The table lists mean nearest-neighbour distance and maximum atomic spin moment for 11 films with (11-20) faces. All values were calculated with PBEsol in GPAW 26.7.0.

```
crystal              crystal structure                    film  mean nearest-neighbour distance (Å)  max. spin moment of an atom (μB)
Al2CoCu3(11-20)                      –  8 Å, Co at the surface                               2.3920                              0.75
Mg3Zn5Ni2O10(11-20)                  –  8 Å, Ni at the surface                               2.0148                              1.44
FeNiAs2(11-20)                       –  7 Å, Fe at the surface                               2.3471                              1.53
VSe(11-20)                   NiAs type                   5.5 Å                               2.3663                              1.54
CoCu(11-20)                       R-3m                   6.2 Å                               2.3780                              1.81
CoRh(11-20)                       R-3m                   9.1 Å                               2.4783                              1.93
CoPd(11-20)                    WC type                   7.9 Å                               2.4296                              2.01
NaCrSe2(11-20)                    R-3m                   7.4 Å                               2.5466                              2.83
TiCrSe2(11-20)                   P-3m1                   3.6 Å                               2.4839                              3.12
CrCdTeS(11-20)                    P3m1                   3.8 Å                               2.5291                              3.31
MnHgTe2(11-20)                     R3m                   6.8 Å                               2.6787                              4.13
```

Mostly, the maximum atomic spin moment is larger in crystals whose mean nearest-neighbour distance is larger. Al2CoCu3(11-20) and FeNiAs2(11-20) go against this. Al2CoCu3(11-20) has the larger mean nearest-neighbour distance (2.3920 Å against 2.3471 Å), yet its maximum atomic spin moment is smaller: 0.75 μB against 1.53 μB. MnHgTe2(11-20) has the largest maximum atomic spin moment in the table, 4.13 μB. Al2CoCu3(11-20) has the smallest, 0.75 μB.